## Computed density of states near the Fermi level and work function of films with (11-20) faces

This memo covers 21 films with (11-20) faces. For each, density of states near the Fermi level and work function were calculated with LDA, using GPAW. Before these calculations, the structures were relaxed with PBEsol.

```
crystal           crystal structure                     film  DOS within 0.2 eV of the Fermi level (states/eV per atom)  work function (eV)
TiAl(11-20)                 WC type                    8.5 Å                                                       0.92               3.617
In2AsP(11-20)                  R-3m                    5.9 Å                                                       0.80               4.763
Hf3Be2Sn5(11-20)                  –   8 Å, Be at the surface                                                       0.72               4.262
WMoN(11-20)                     R3m                    5.7 Å                                                       0.69               4.462
PtTe(11-20)                    R-3m                    4.0 Å                                                       0.67               4.709
Li2Hf3Sn5(11-20)                  –   8 Å, Li at the surface                                                       0.67               3.654
MnTe(11-20)                wurtzite                    8.9 Å                                                       0.58               4.811
HfSn(11-20)                       –   8 Å, Hf at the surface                                                       0.52               3.925
TaN(11-20)                  WC type                    8.8 Å                                                       0.50               4.663
WN(11-20)                   WC type                   11.4 Å                                                       0.50               4.771
Hf2AsP(11-20)              P6_3/mmc                    3.7 Å                                                       0.49               4.869
TaNbN2(11-20)                 P-6m2                    8.8 Å                                                       0.49               4.494
LuB2(11-20)                       –  10 Å, Lu at the surface                                                       0.41               3.669
Al6Ag(11-20)                    R-3                   11.3 Å                                                       0.41               4.321
NbN(11-20)                  WC type                   13.2 Å                                                       0.38               4.326
PtTeSe(11-20)                  P3m1                    5.9 Å                                                       0.37               5.402
BaSi2(11-20)                 P6/mmm                   12.3 Å                                                       0.37               3.253
Si3C(11-20)                     R3m                    4.9 Å                                                       0.35               5.161
AlCu(11-20)                 WC type                   12.4 Å                                                       0.30               4.342
Si6SnC(11-20)                   R3m                    7.5 Å                                                       0.21               4.587
Si3GeC2(11-20)                 P3m1                    9.8 Å                                                       0.08               4.671
```

The density of states near the Fermi level of TiAl(11-20) is the highest in the set (0.92 states/eV per atom). The density of states near the Fermi level of Si3GeC2(11-20) is the lowest (0.08 states/eV per atom). Knowing the work function of a crystal in this table does not help predict its density of states near the Fermi level. For crystals that contain carbon (3 of them), the average density of states near the Fermi level is 0.21 states/eV per atom. For the others it is 0.54 states/eV per atom. Compare TaN(11-20) and Si3GeC2(11-20). Work function: 4.663 eV and 4.671 eV, almost equal. Density of states near the Fermi level: 0.50 states/eV per atom and 0.08 states/eV per atom, clearly apart.